The following table gathers 10 films with (010) faces, together with their mean nearest-neighbour distance, minimum direct gap and surface energy as calculated at the PBE level in CP2K 2026.2.

```
crystal       crystal structure    film  mean nearest-neighbour distance (Å)  minimum direct gap (eV)  surface energy (J/m²)
PbCO3(010)                 Pnma   5.2 Å                                1.522                     3.73                  0.346
TiO2(010)                  Pbca   4.6 Å                                1.832                     3.35                  0.587
KYC4(010)                  C2/m   9.7 Å                                1.749                     2.47                  0.651
Ta2O5(010)                 Pmmn  13.0 Å                                1.900                     2.38                  0.667
Nb2O5(010)                 Pmmn  12.9 Å                                1.866                     2.27                  0.586
TiGeO4(010)                Cmmm  12.9 Å                                1.886                     1.30                  0.756
GeSnO4(010)              P2_1/c   9.3 Å                                1.920                     1.24                  0.895
SnS(010)                   Pnma   8.1 Å                                2.582                     1.18                  0.341
GeSnTeS(010)                 Cm   6.3 Å                                2.618                     0.98                  0.312
RbO(010)                   Immm  11.9 Å                                2.171                     0.91                  0.244
```

Of all the crystals here, PbCO3(010) has the largest minimum direct gap (3.73 eV), while RbO(010) has the smallest (0.91 eV). There is a general tendency in the table for the minimum direct gap to decrease as the mean nearest-neighbour distance increases. You can see an exception in TiO2(010) and KYC4(010): TiO2(010) has the larger mean nearest-neighbour distance of the two, 1.832 Å compared with 1.749 Å, and still its minimum direct gap (3.35 eV) is larger than that of KYC4(010) (2.47 eV). Grouping the crystals gives the following means for the minimum direct gap: 1.13 eV for the 3 that contain tin, and 2.34 eV for the remainder.